### Distance to the site's neighbours and change in volume per atom of point defects in crystals that contain nitrogen

Below are 6 point defects in crystals that contain nitrogen. Their distance to the site's neighbours and change in volume per atom come from calculations with SCAN in GPAW 26.7.0.

| crystal | crystal structure | defect | mean distance to neighbours (Å) | change in volume (%) |
|---|---|---|---|---|
| GaN | rock salt | 12.5% Co | 2.0671 | −1.970 |
| CdGeN2 | P3m1 | 25% C | 1.8814 | 0.638 |
| Sc2Al3GaN6 | Amm2 | 16.7% C | 2.1436 | 2.299 |
| Ga2PN | P3m1 | 25% S, −2% biaxial strain in the (0001) plane | 2.3941 | 3.038 |
| Al2GaN3 | P3m1 | Hg-doped, cell of 24 atoms | 2.1909 | 3.100 |
| GaInN2 | Pmn2_1 | 25% S | 2.4373 | 18.843 |

The largest change in volume per atom belongs to GaInN2 with 25% S, with 18.843 %. The smallest change in volume per atom belongs to GaN with 12.5% Co, with −1.970 %. In most cases, a larger distance to the site's neighbours goes with a larger change in volume per atom. There may be exceptions. GaN with 12.5% Co and CdGeN2 with 25% C go against this trend. The distance to the site's neighbours of GaN with 12.5% Co is larger (2.0671 Å against 1.8814 Å). But its change in volume per atom is smaller (−1.970 % against 0.638 %).